# Volume per atom and density across crystals of space group Pmm2, computed values

This report covers 11 crystals of space group Pmm2. Their volume per atom and density were obtained from PBE calculations carried out with VASP. The mean atomic mass is not a calculated property here. It is taken straight from the composition given by the formula.

| crystal | volume per atom (Å³) | mean atomic mass (u) | density (g/cm³) |
|---|---|---|---|
| Cd3Ag3Sn2 | 22.137 | 112 | 8.42 |
| GeSn | 30.047 | 96 | 5.29 |
| ZrHf3Si4 | 17.883 | 92 | 8.58 |
| AlIn3SbAs3 | 29.670 | 90 | 5.02 |
| AlIn3As2P2 | 26.362 | 73 | 4.59 |
| Al3Ni3Ru2 | 12.677 | 57 | 7.52 |
| Ga4AsP3 | 21.551 | 56 | 4.30 |
| Al3InAs3N | 21.119 | 54 | 4.27 |
| Zr3HfTi4Si8 | 16.488 | 54 | 5.47 |
| ZrV3Si4 | 14.380 | 45 | 5.14 |
| Ti2NbVSi8 | 14.218 | 39 | 4.52 |

GeSn has the largest volume per atom in the table, at 30.047 Å³, and Al3Ni3Ru2 has the smallest volume per atom, at 12.677 Å³. The volume per atom and the mean atomic mass broadly move together here. Where the volume per atom is larger, the mean atomic mass is mostly higher too. Compare Al3InAs3N with Al3Ni3Ru2. Although Al3InAs3N has a larger volume per atom (21.119 Å³ versus 12.677 Å³), its mean atomic mass is lower (54 u versus 57 u). Averaged over the 4 crystals that contain silicon, the volume per atom is 15.742 Å³. For the remaining crystals the average is 23.366 Å³.